Crystals of space group P31m: effective hole mass and formation energy

Below are the effective hole mass and formation energy of 8 crystals of space group P31m. Each value comes from a PBEsol calculation carried out in VASP.

```
crystal,hole mass (mₑ),formation energy (eV/atom)
Cd12TeSe2S9,0.3,-0.5745
Mg3ZnCd2Se3S3,0.3,-0.9836
AlGa5P6,0.3,-0.4247
AlGa5As6,0.1,-0.3242
B6Sb5P,0.3,0.2695
Lu2Y3AlO9,1.1,-3.5032
Cd6TeSe3S2,0.2,-0.5420
AlGa5N6,0.5,-0.7738
```

Among these crystals, Lu2Y3AlO9 has the lowest formation energy, -3.5032 eV/atom, and B6Sb5P the highest, 0.2695 eV/atom. Crystals with a higher formation energy tend to have a smaller effective hole mass.

One exception is B6Sb5P, which has a higher formation energy than Cd6TeSe3S2 (0.2695 eV/atom against -0.5420 eV/atom) but a larger effective hole mass (0.3 mₑ against 0.2 mₑ). Along the series AlGa5N6 -0.7738 eV/atom, AlGa5P6 -0.4247 eV/atom, AlGa5As6 -0.3242 eV/atom, in which a single element moves down its group, the formation energy rises at each step. Calculations like these cannot confirm that every one of these crystals is obtainable, and a number of them exist only on paper.